This data set lists the outward shift of the neighbours and maximum shift of a host atom of 14 point defects in crystals that contain oxygen, all calculated with rigid-ion Morse in LAMMPS 22 Jul 2025.

```
crystal    crystal structure                                                                          defect  mean outward shift of neighbours (Å)  max. shift of a host atom (Å)
SiGeSn2O8                I-4                               Ge-on-Sn antisite (4-fold site), cell of 24 atoms                                -0.186                           0.21
ScAl3O6                P-3m1                               Sc-on-Al antisite (5-fold site), cell of 40 atoms                                 0.136                           0.17
ScAlO3                   R3c                                             Sc-on-Al antisite, cell of 40 atoms                                 0.107                           0.16
ZrTi3O8                   Cm                               Zr-on-Ti antisite (site 2 of 3), cell of 36 atoms                                 0.102                           0.15
Sr3Ca2O5                C2/m                               Ca-on-Sr antisite (site 2 of 2), cell of 30 atoms                                -0.079                           0.09
BaSrO2                  C2/m  Sr-on-Ba antisite, −3.6% biaxial strain in the (11-20) plane, cell of 36 atoms                                -0.080                           0.08
SiGeO4                  Cmmm                                             Ge-on-Si antisite, cell of 48 atoms                                 0.040                           0.05
Mg3ZnO4                   Pm                               Zn-on-Mg antisite (site 2 of 3), cell of 32 atoms                                -0.025                           0.03
MgZn5O6                 P3m1                               Mg-on-Zn antisite (site 5 of 5), cell of 36 atoms                                 0.023                           0.03
MgZn4O5                  I-4                                             Mg-on-Zn antisite, cell of 40 atoms                                 0.024                           0.02
Mg3Zn5O8                P3m1                               Zn-on-Mg antisite (site 2 of 3), cell of 48 atoms                                -0.023                           0.02
MgZnO2                 P-6m2                                             Zn-on-Mg antisite, cell of 32 atoms                                -0.017                           0.02
Mg5Zn3O8                C2/m                               Mg-on-Zn antisite (site 1 of 2), cell of 32 atoms                                 0.015                           0.02
Mg2ZnO3                P-3m1                                             Mg-on-Zn antisite, cell of 24 atoms                                 0.012                           0.01
```

The maximum shift of a host atom is largest for the Ge-on-Sn antisite in SiGeSn2O8, with 0.21 Å, and smallest for the Mg-on-Zn antisite in Mg2ZnO3, with 0.01 Å. There is no evident connection between the outward shift of the neighbours and the maximum shift of a host atom of the crystals listed here. Averaged over the 7 crystals that contain zinc, the maximum shift of a host atom is 0.02 Å. For the remaining crystals the mean is 0.13 Å.